### Crystals of space group P4/nmm: mean nearest-neighbour distance and density

For 19 crystals of space group P4/nmm, the mean nearest-neighbour distance and density given here were computed at the PBE level using VASP 6.6.1. Unlike the other columns, the mean atomic mass is obtained from the formula rather than from the calculations.

| crystal | mean nearest-neighbour distance (Å) | mean atomic mass (u) | density (g/cm³) |
|---|---|---|---|
| MnFeP | 2.252 | 47.25 | 6.6 |
| NaMnSb | 2.919 | 66.56 | 4.5 |
| AlAg | 2.840 | 67.43 | 6.6 |
| BaBrCl | 3.175 | 84.23 | 4.2 |
| KMnP | 2.614 | 41.67 | 2.7 |
| HfSiS | 2.603 | 79.55 | 7.9 |
| MnFeSb | 2.571 | 77.51 | 8.0 |
| Mn2Sb | 2.686 | 77.21 | 7.7 |
| InSn | 3.271 | 116.76 | 6.9 |
| CoNiGe4 | 2.458 | 68.02 | 7.3 |
| ScAuGe | 2.786 | 104.85 | 7.9 |
| NdFeSi | 2.539 | 76.06 | 6.7 |
| In2Au | 3.081 | 142.20 | 9.8 |
| NaAgPdH4 | 1.881 | 34.47 | 4.7 |
| MnFeAs | 2.400 | 61.90 | 7.6 |
| CrWO6 | 1.755 | 41.48 | 4.5 |
| LaCu2Sn2 | 2.772 | 100.68 | 7.6 |
| LiBe2GePb | 2.561 | 60.96 | 5.9 |
| LaNiIrAs2 | 2.623 | 107.93 | 9.7 |

In general, the mean atomic mass rises with the mean nearest-neighbour distance, though not in every case. One departure concerns NaMnSb and HfSiS. The mean nearest-neighbour distance is 2.919 Å for NaMnSb and 2.603 Å for HfSiS, while the mean atomic mass is 66.56 u and 79.55 u respectively, so the mean atomic mass of NaMnSb is lower despite the larger mean nearest-neighbour distance.

The densities obtained with PBE are usually slightly too low, since the calculated volumes are usually slightly larger than measured.